Calculated volume per atom and maximum zone-centre phonon frequency without LO shift of crystals of space group Cmmm

The following table holds results for 9 crystals of space group Cmmm, namely their volume per atom and maximum zone-centre phonon frequency without LO shift. These were computed with PET-MAD-S 1.6 in UPET 0.3.1.

| crystal | volume per atom (Å³) | max. phonon at Γ, no LO shift (cm⁻¹) |
|---|---|---|
| TiSiC | 11.68 | 753 |
| ZrTaCo4Si4 | 12.93 | 551 |
| CaMgC4 | 15.28 | 1972 |
| AuAsF4 | 16.29 | 438 |
| NbW | 16.92 | 197 |
| InAsF4 | 18.47 | 424 |
| Hf2W | 19.68 | 161 |
| W2MoSe9 | 31.46 | 268 |
| MoTe2Se9 | 37.99 | 297 |

- The maximum zone-centre phonon frequency without LO shift mostly runs against the volume per atom, so that a larger volume per atom tends to come with a lower maximum zone-centre phonon frequency without LO shift.
- One exception is MoTe2Se9 compared with NbW: its volume per atom is larger, 37.99 Å³ against 16.92 Å³, but its maximum zone-centre phonon frequency without LO shift of 297 cm⁻¹ is higher than the 197 cm⁻¹ of NbW.
- The two ends of the volume per atom column are MoTe2Se9, whose value of 37.99 Å³ is the largest, and TiSiC, whose value of 11.68 Å³ is the smallest.